We calculated the lattice parameter a and density of states near the Fermi level of 8 crystals of space group F-43m that contain aluminium with rev-vdW-DF2 in CP2K and list the results below. The mean atomic mass requires no calculation, since the formula alone fixes it.

| crystal | a (Å) | mean atomic mass (u) | DOS within 0.2 eV of the Fermi level (states/eV per atom) |
|---|---|---|---|
| Li2AlRh | 6.0003 | 35.9 | 0.340 |
| Li2AlPd | 6.0854 | 36.8 | 0.370 |
| AlCu2Ag | 6.0968 | 65.5 | 0.268 |
| Li2AlAg | 6.3001 | 37.2 | 0.327 |
| Zn2AlAg | 6.3888 | 66.4 | 0.380 |
| Sc2AlAg | 6.7844 | 56.2 | 1.435 |
| AlCd2Ag | 6.8443 | 89.9 | 0.389 |
| LaYAl4 | 8.0214 | 56.0 | 0.660 |

No crystal in the table exceeds LaYAl4 in lattice parameter a, at 8.0214 Å, and none falls below Li2AlRh, at 6.0003 Å. Crystals with a higher density of states near the Fermi level tend to have a larger lattice parameter a as well. The trend does not hold for Li2AlRh relative to AlCu2Ag. The density of states near the Fermi level is higher for Li2AlRh (0.340 states/eV per atom) than for AlCu2Ag (0.268 states/eV per atom), while the lattice parameter a is smaller for Li2AlRh (6.0003 Å) than for AlCu2Ag (6.0968 Å). Crystals that contain lithium, 3 in number, average 6.1286 Å in lattice parameter a, while the remainder average 6.8271 Å.